We calculated the Young's modulus, elastic constant C12, mean nearest-neighbour distance and Debye temperature of 11 crystals that contain nitrogen with PET-MAD-S 1.6, running UPET 0.3.1, and the values are set out in the table below.

| crystal | Young's modulus (GPa) | C12 (GPa) | mean nearest-neighbour distance (Å) | elastic Debye temperature (K) |
|---|---|---|---|---|
| ScN (rock salt) | 402 | 91.62 | 2.24 | 917.99 |
| Ti3Mo3C2N4 (P-3m1) | 429 | 136.08 | 2.17 | 759.53 |
| GaAlN2 (P3m1) | 294 | 125.54 | 1.91 | 742.78 |
| TiTa2CN2 (P-6m2) | 410 | 96.78 | 2.20 | 565.72 |
| Hf2VCN2 (P3m1) | 373 | 142.63 | 2.18 | 544.17 |
| RbWN2F (P4/mmm) | 274 | 84.09 | 2.18 | 529.28 |
| ScN (zinc blende) | 126 | 119.68 | 2.11 | 510.96 |
| TaNbCN (P4/mmm) | 304 | 267.17 | 2.22 | 481.33 |
| Zr2RuN (P6_3/mmc) | 224 | 101.51 | 2.42 | 436.35 |
| YGaN2 (P-4m2) | 117 | 70.63 | 2.07 | 389.09 |
| Ta4CN2 (I4/mmm) | 282 | 123.01 | 2.17 | 388.74 |

Of all the crystals listed, Ti3Mo3C2N4 had the highest Young's modulus and YGaN2 the lowest. As a tendency, the Young's modulus increased along with the Debye temperature across the table. This did not hold for ScN (zinc blende) and Ta4CN2. The Debye temperature of ScN (zinc blende) was higher (510.96 K against 388.74 K), while its Young's modulus was lower (126 GPa against 282 GPa). Averaged over the 5 crystals that contain carbon, the Young's modulus came to 360 GPa, against 240 GPa for the remaining crystals. For YGaN2 and Ta4CN2, the Debye temperature was almost the same (389.09 K and 388.74 K), while the Young's modulus was not (117 GPa and 282 GPa).